### Computed volume per atom, density and Young's modulus in crystals that contain silicon

For this exercise I calculated the volume per atom, density and Young's modulus of 11 crystals that contain silicon with PET-OMat-S, running UPET, and collected the results in the table below.

```
crystal    structure  volume per atom (Å³)  density (g/cm³)  Young's modulus (GPa)
Si3Bi4         P-43m                32.388            6.740                   42.2
Si3Ge2Sn5        R3m                28.785            4.748                   62.6
Si7Sn3           R3m                24.706            3.715                  100.7
LaYRu6Si4       Pmmm                16.535            7.922                  185.9
Li18Si7Ge       P3m1                14.963            1.682                   69.5
TiTaSiC          R3m                13.597            8.210                  115.6
NiRuSi         P-62m                12.509            8.312                  175.0
Al2Ni7Si2      P-6m2                11.850            6.637                  168.3
Co4Si3Ge       Im-3m                11.232            7.256                   99.5
Cd2SiGeO6        R-3                10.159            6.890                  247.4
SiO2        I4_1/amd                 8.818            3.771                  376.7
```

Crystals with a larger volume per atom mostly have a lower Young's modulus. Not every pair fits. The Young's modulus of LaYRu6Si4 is higher than that of Co4Si3Ge (185.9 GPa against 99.5 GPa), although the volume per atom of LaYRu6Si4 is larger (16.535 Å³ against 11.232 Å³). The Young's modulus ranges from 42.2 GPa for Si3Bi4 up to 376.7 GPa for SiO2.